### Calculated bulk modulus and longitudinal speed of sound for crystals of space group Fm-3m

This brief covers 12 crystals of space group Fm-3m. The bulk modulus and longitudinal speed of sound in the table come from my r2SCAN calculations in VASP.

```
crystal	bulk modulus (GPa)	longitudinal speed of sound (km/s)
Ca2NbAlO6	192	8.87
Sr2NbAlO6	186	7.89
Ba2NbAlO6	176	7.02
Ba2YTaO6	151	6.18
Ba6GeSnO2	41	3.80
CsGaCl3	23	3.29
Cs2PdF6	19	2.56
Cs2PtF6	18	2.34
Rb2ZrCl6	15	2.90
Cs2PtCl6	13	2.35
Rb2PtI6	12	1.98
Cs2HfI6	10	1.91
```

Crystals with a higher longitudinal speed of sound mostly have a higher bulk modulus as well, though not in every case. Rb2ZrCl6 and Cs2PdF6 do not fit the tendency. With 2.90 km/s against 2.56 km/s, Rb2ZrCl6 has the higher longitudinal speed of sound, while its bulk modulus of 15 GPa is lower than the 19 GPa of Cs2PdF6. The 3 crystals that contain niobium have a mean bulk modulus of 185 GPa. The others average 34 GPa. Down the group, the bulk modulus drops step by step: Ca2NbAlO6 192 GPa, Sr2NbAlO6 186 GPa, Ba2NbAlO6 176 GPa. The highest bulk modulus in the table belongs to Ca2NbAlO6, at 192 GPa, and the lowest to Cs2HfI6, at 10 GPa.